## Point defects in crystals that contain tantalum and their calculated distance to the site's neighbours, gap between filled and empty levels and maximum atomic spin moment

For 8 point defects in crystals that contain tantalum the table gives distance to the site's neighbours, gap between filled and empty levels and maximum atomic spin moment. The numbers were calculated with PBE, run in VASP.

| crystal | crystal structure | defect | mean distance to neighbours (Å) | gap between filled and empty levels (eV) | max. spin moment of an atom (μB) |
|---|---|---|---|---|---|
| LiTaO3 | R-3 | 12.5% W | 2.00 | 0.24 | 0.64 |
| Ba2LaTaO6 | R-3 | 8.33% N | 2.07 | 0.37 | 0.50 |
| Ta3NbO10 | Pm | 5% N | 1.95 | 0.90 | 0.47 |
| Ta3NbN4O4 | Cm | 12.5% C | 2.00 | 0.18 | 0.25 |
| TaNO | P2_1/c | C-doped, cell of 24 atoms | 2.15 | 0.00 | 0.23 |
| YTaO4 | P2/c | Hf-doped, cell of 24 atoms | 2.11 | 0.00 | 0.18 |
| LaTaSi2O8 | I-4m2 | In-doped, cell of 36 atoms | 2.11 | 0.00 | 0.16 |
| Li2TaNbO6 | R-3 | Sn-doped, cell of 40 atoms | 2.07 | 0.00 | 0.06 |

As the maximum atomic spin moment goes up, the gap between filled and empty levels mostly goes up with it. LiTaO3 with 12.5% W breaks this: its maximum atomic spin moment is larger than that of Ta3NbO10 with 5% N, 0.64 μB against 0.47 μB, yet its gap between filled and empty levels is smaller, 0.24 eV against 0.90 eV.